Listed below are 6 crystals of space group P4/mmm with their basal-plane product of resistivity and mean free path, mean nearest-neighbour distance and basal-plane Drude plasma energy, as computed with PBE in VASP 6.6.1. Values of the mean atomic mass were not calculated but follow from the composition stated in the formula.

```
crystal  basal-plane product of resistivity and mean free path (×10⁻¹⁶ Ω m²)  mean nearest-neighbour distance (Å)  mean atomic mass (u)  basal-plane Drude plasma energy (eV)
PdPt                                                                     4.2                                2.791                 150.8                                  7.51
Al2RhIr                                                                 16.5                                2.601                  87.3                                  4.56
MnPd                                                                    14.1                                2.712                  80.7                                  5.38
CoTc                                                                     4.4                                2.572                  78.0                                  7.43
Fe2CoNi                                                                  7.3                                2.463                  57.3                                  6.08
TiNbC2                                                                   9.8                                2.205                  41.2                                  5.79
```

Where the mean atomic mass is higher, the mean nearest-neighbour distance is mostly larger too. Contrary to this tendency, the mean nearest-neighbour distance of Al2RhIr (2.601 Å) is smaller than that of MnPd (2.712 Å), even though the mean atomic mass of Al2RhIr (87.3 u) is higher than that of MnPd (80.7 u). The largest and smallest values of the mean nearest-neighbour distance are those of PdPt (2.791 Å) and TiNbC2 (2.205 Å).